For 12 sheets that contain zirconium, the ionisation energy, minimum direct gap and electron affinity given here were calculated with HSE06@PBE, using GPAW. All structures used here had first been relaxed with PBE+D3(BJ).

| crystal | form | ionisation energy (eV) | minimum direct gap (eV) | electron affinity (eV) |
|---|---|---|---|---|
| Zr3HfSe8 | 3 layers | 5.91 | 1.1 | 4.9 |
| ZrHfSe4 | 2 layers | 5.88 | 1.1 | 4.8 |
| ZrHf3Se8 | 2 layers | 5.87 | 1.2 | 4.7 |
| ZrHf2Se4S2 | 2 layers | 6.05 | 1.5 | 4.7 |
| ZrHf2Se3S3 | single layer | 6.23 | 1.7 | 4.7 |
| ZrHf3S8 | 2 layers | 6.88 | 2.1 | 4.8 |
| Zr2HfS6 | 2 layers | 6.89 | 2.2 | 4.9 |
| ZrSn2S6 | 2 layers | 7.17 | 2.3 | 5.4 |
| ZrHfSn2S8 | single layer | 7.14 | 2.6 | 4.9 |
| ZrS2 | 5 layers | 6.77 | 2.7 | 5.0 |
| ZrSnN2Cl2 | single layer | 7.86 | 2.9 | 5.2 |
| ZrHfO4 | 2 layers | 9.05 | 6.4 | 2.7 |

In general, the minimum direct gap tends to be larger where the ionisation energy is higher, though not in every case. For Zr2HfS6 (ionisation energy 6.89 eV, minimum direct gap 2.2 eV) and ZrS2 (ionisation energy 6.77 eV, minimum direct gap 2.7 eV), the tendency fails: the higher ionisation energy belongs to Zr2HfS6, yet its minimum direct gap is smaller. The 5 crystals that contain selenium have a mean minimum direct gap of 1.3 eV, and the others one of 3.0 eV.